## Table of substitution energy, distance to the site's neighbours and change in volume per atom for bismuth-doped crystals

The substitution energy, distance to the site's neighbours and change in volume per atom shown here for 18 bismuth-doped crystals come from PET-OMAD-S calculations run in UPET.

| crystal | crystal structure | defect | substitution energy (eV) | mean distance to neighbours (Å) | change in volume (%) |
|---|---|---|---|---|---|
| Sn3TeSe2 | P-3m1 | Bi-doped, cell of 24 atoms | 0.992 | 3.09 | -0.5 |
| Pb2SeS | R-3m | Bi-doped, +1.5% biaxial strain in the (0001) plane, cell of 28 atoms | 0.578 | 2.90 | -0.4 |
| Zr3Tl | Pm-3n | Bi-doped, cell of 32 atoms | -0.646 | 3.13 | 0.2 |
| Au5Sb | R32 | Bi-doped, cell of 24 atoms | 0.082 | 3.00 | 0.8 |
| Si2Ge2SnC | Cm | Bi-doped, cell of 36 atoms | 0.386 | 2.68 | 0.9 |
| IrSn2 | fluorite | Bi-doped, cell of 24 atoms | 0.677 | 2.80 | 1.1 |
| Ti2TaNbRu4 | P4/mmm | Bi-doped, cell of 32 atoms | 1.749 | 2.79 | 1.2 |
| CdCu2SnSe4 | I-42m | Bi-doped, cell of 32 atoms | 0.860 | 2.76 | 1.2 |
| Si5Ge3 | Pmm2 | Bi-doped, +1.5% biaxial strain in the (001) plane, cell of 32 atoms | 1.323 | 2.66 | 1.5 |
| Sn4Pb2Se3S3 | Pm | Bi-doped, cell of 24 atoms | 1.632 | 3.07 | 1.5 |
| ZrN | NiAs type | Bi-doped, cell of 36 atoms | 6.756 | 2.44 | 2.1 |
| V | bcc | Bi-doped, cell of 32 atoms | 0.584 | 2.73 | 2.6 |
| SiGe2 | I-4m2 | Bi-doped, cell of 30 atoms | 1.171 | 2.70 | 2.6 |
| Cu3AsS4 | I-42m | Bi-doped, cell of 32 atoms | 0.166 | 2.58 | 2.7 |
| MoP | WC type | Bi-doped, cell of 36 atoms | 4.361 | 2.63 | 2.7 |
| SiGe | I2_12_12_1 | Bi-doped, cell of 32 atoms | 1.347 | 2.67 | 2.8 |
| TaNbC2 | P-6m2 | Bi-doped, cell of 32 atoms | 6.556 | 2.33 | 2.8 |
| NbO | Pm-3m | Bi-doped, cell of 24 atoms | 4.275 | 2.29 | 4.0 |

Crystals with a larger distance to the site's neighbours tend to have a smaller change in volume per atom. Bi-doped Sn4Pb2Se3S3 and Bi-doped Si2Ge2SnC go against the trend. With 3.07 Å against 2.68 Å, Bi-doped Sn4Pb2Se3S3 has the larger distance to the site's neighbours, yet its change in volume per atom of 1.5 % is larger than the 0.9 % of Bi-doped Si2Ge2SnC. A further case is Bi-doped SiGe compared with Bi-doped ZrN. With 2.67 Å against 2.44 Å, the distance to the site's neighbours of Bi-doped SiGe is larger, yet its change in volume per atom is larger: 2.8 % for Bi-doped SiGe and 2.1 % for Bi-doped ZrN. The mean distance to the site's neighbours is 2.47 Å across the 3 crystals that contain niobium, compared with 2.79 Å across the others. The distance to the site's neighbours ranges from 2.29 Å for Bi-doped NbO up to 3.13 Å for Bi-doped Zr3Tl. The defect energies are for neutral defects, with atoms taken from or given to the pure elements.